Electron affinity and minimum direct gap of films with (100) faces

In this table, 10 films with (100) faces appear with their electron affinity and minimum direct gap. None of the numbers were measured. All were calculated with HSE06@PBE in GPAW 26.7.0. The geometries come from an earlier relaxation with PBE.

\begin{tabular}{lrrrr}
\hline
crystal & crystal structure & film & electron affinity (eV) & minimum direct gap (eV) \\
\hline
Li3PS4(100) & I-42m & 8.4 Å & 3.44 & 3.046 \\
ZrHfO4(100) & P2\_1 & 15.3 Å & 3.05 & 5.368 \\
Ga4InP5(100) & Imm2 & 4.0 Å & 3.44 & 2.600 \\
Nb2O5(100) & C2/m & 19.4 Å & 3.68 & 3.957 \\
GeO2(100) & rutile & 20.1 Å & 6.40 & 3.221 \\
SiGe(100) & Pmna & 6.0 Å, H-capped & 3.06 & 2.053 \\
Al4GaP5(100) & I-4 & 13.1 Å & 4.48 & 1.692 \\
Al2SeS(100) & Pmn2\_1 & 9.4 Å & 3.88 & 1.977 \\
Ag2IBr(100) & P4/nmm & 4.3 Å & 3.41 & 3.084 \\
LiBeP(100) & P4/nmm & 7.2 Å & 2.48 & 2.580 \\
\hline
\end{tabular}

Of all entries, GeO2(100) has the largest electron affinity (6.40 eV) and LiBeP(100) the smallest (2.48 eV). In this table, electron affinity and minimum direct gap show no clear relation. Similar electron affinity (3.05 eV for ZrHfO4(100), 3.06 eV for SiGe(100)) goes here with a clearly different minimum direct gap (5.368 eV and 2.053 eV). A mean electron affinity of 4.38 eV is found for the 3 crystals that contain oxygen, and one of 3.46 eV for all others.